Here is what I got for 13 films with (11-20) faces. The table lists their ionisation energy and surface energy, all calculated with PBEsol in ABINIT 10.8.3.

| crystal | crystal structure | film | ionisation energy (eV) | surface energy (J/m²) |
|---|---|---|---|---|
| TaAgO3(11-20) | R-3c | 5.5 Å | 5.64 | 0.769 |
| AlGaO3(11-20) | R3c | 9.8 Å | 7.11 | 1.836 |
| Li3N(11-20) | P6/mmm | 12.6 Å | 3.66 | 0.899 |
| In2CS(11-20) | P3m1 | 7.6 Å | 4.99 | 0.832 |
| K4HgP2(11-20) | R-3m | 11.2 Å | 2.72 | 0.298 |
| GaP(11-20) | wurtzite | 3.8 Å | 5.81 | 0.668 |
| PtTeSe(11-20) | P3m1 | 3.9 Å | 4.21 | 0.757 |
| CsNbF6(11-20) | R-3 | 8.0 Å | 9.58 | 0.068 |
| TiSiC2(11-20) | R3m | 4.8 Å | 4.22 | 2.282 |
| Li4PCl(11-20) | R-3m | 6.3 Å | 4.02 | 0.454 |
| Ga5As3P2(11-20) | R3m | 7.9 Å | 5.11 | 0.732 |
| Hg2SeS(11-20) | P3m1 | 4.3 Å | 5.52 | 0.145 |
| ZnHgO2(11-20) | P3m1 | 6.7 Å | 6.23 | 0.426 |

The ionisation energy ranges from 2.72 eV for K4HgP2(11-20) up to 9.58 eV for CsNbF6(11-20). In this set, the surface energy and the ionisation energy don't seem to be connected in any obvious way.